The table below holds the density of states near the Fermi level, distance to the site's neighbours and change in volume per atom of 9 point defects in crystals that contain boron, obtained from r2SCAN calculations performed in the unnamed code.

| crystal | crystal structure | defect | DOS within 0.4 eV of the Fermi level (states/eV per atom) | mean distance to neighbours (Å) | change in volume (%) |
|---|---|---|---|---|---|
| RuB2 | Pmmn | C-doped, cell of 24 atoms | 0.3 | 1.6430 | -0.2 |
| ScB2 | P6/mmm | Ga-doped, cell of 24 atoms | 0.3 | 2.0079 | 4.9 |
| FeCo3B4 | Pm | Cu-doped, cell of 32 atoms | 0.4 | 2.1736 | 0.7 |
| MoB2 | R-3m | V-doped, cell of 24 atoms | 0.3 | 2.3033 | -1.1 |
| TaB2 | P6/mmm | V-doped, cell of 24 atoms | 0.3 | 2.3933 | -1.5 |
| TiB2 | P6/mmm | 12.5% Nb | 0.2 | 2.4044 | 1.1 |
| AlB2 | P6/mmm | Sn-doped, cell of 24 atoms | 0.1 | 2.5309 | 6.3 |
| Mo3B2 | P4/mbm | Cr-doped, cell of 30 atoms | 0.5 | 2.5832 | -1.2 |
| UReB4 | Cmmm | Nb-doped, cell of 24 atoms | 0.6 | 2.7521 | -2.1 |

Sn-doped AlB2 has the largest change in volume per atom in the table at 6.3 %, while Nb-doped UReB4 has the smallest at -2.1 %. Crystals with a higher density of states near the Fermi level tend to have a smaller change in volume per atom. The trend does not hold for Cu-doped FeCo3B4 and V-doped TaB2. Although the density of states near the Fermi level of Cu-doped FeCo3B4 is higher (0.4 states/eV per atom versus 0.3 states/eV per atom), its change in volume per atom, 0.7 %, is larger than that of V-doped TaB2, -1.5 %.